## Results for surface energy, mean nearest-neighbour distance and work function of films with (110) faces

This table contains 13 films with (110) faces. Their surface energy, mean nearest-neighbour distance and work function were computed in VASP with PBE.

<table>
<tr><th>crystal</th><th>crystal structure</th><th>film</th><th>surface energy (J/m²)</th><th>mean nearest-neighbour distance (Å)</th><th>work function (eV)</th></tr>
<tr><td>Hf3TiCN3(110)</td><td>P4mm</td><td>9.0 Å</td><td>1.442</td><td>2.144</td><td>2.5</td></tr>
<tr><td>Ca2LiMg(110)</td><td>Heusler</td><td>11.2 Å</td><td>0.503</td><td>3.323</td><td>3.0</td></tr>
<tr><td>YInN2(110)</td><td>P4/mmm</td><td>9.6 Å</td><td>0.783</td><td>2.341</td><td>3.7</td></tr>
<tr><td>In(110)</td><td>fcc</td><td>10.1 Å</td><td>0.353</td><td>3.231</td><td>3.8</td></tr>
<tr><td>MgAg2(110)</td><td>C2/m</td><td>8.9 Å</td><td>0.839</td><td>2.832</td><td>3.8</td></tr>
<tr><td>HfCo(110)</td><td>CsCl type</td><td>11.2 Å</td><td>1.720</td><td>2.641</td><td>3.9</td></tr>
<tr><td>LuAuSn(110)</td><td>half-Heusler</td><td>7.1 Å</td><td>1.175</td><td>2.870</td><td>4.2</td></tr>
<tr><td>InAu(110)</td><td>P4/mmm</td><td>5.3 Å</td><td>0.355</td><td>2.979</td><td>4.3</td></tr>
<tr><td>Zn2GaNi3(110)</td><td>P4/mmm</td><td>7.9 Å</td><td>1.399</td><td>2.453</td><td>4.6</td></tr>
<tr><td>Al2Pd3(110)</td><td>I4/mmm</td><td>8.7 Å</td><td>1.246</td><td>2.528</td><td>4.8</td></tr>
<tr><td>SiSnC2(110)</td><td>I-42d</td><td>5.0 Å</td><td>2.014</td><td>1.857</td><td>4.9</td></tr>
<tr><td>CoRuSi2(110)</td><td>P4/mmm</td><td>4.1 Å</td><td>1.371</td><td>2.389</td><td>4.9</td></tr>
<tr><td>Ni3Pd2(110)</td><td>I4/mmm</td><td>7.6 Å</td><td>1.711</td><td>2.458</td><td>5.0</td></tr>
</table>

Crystals with a higher surface energy tend to have a smaller mean nearest-neighbour distance. One exception is given by HfCo(110), whose surface energy (1.720 J/m²) is higher than that of YInN2(110) (0.783 J/m²) while its mean nearest-neighbour distance (2.641 Å) is larger than that of YInN2(110) (2.341 Å). For Ca2LiMg(110) a mean nearest-neighbour distance of 3.323 Å was obtained, the largest in the set, and for SiSnC2(110) one of 1.857 Å, the smallest.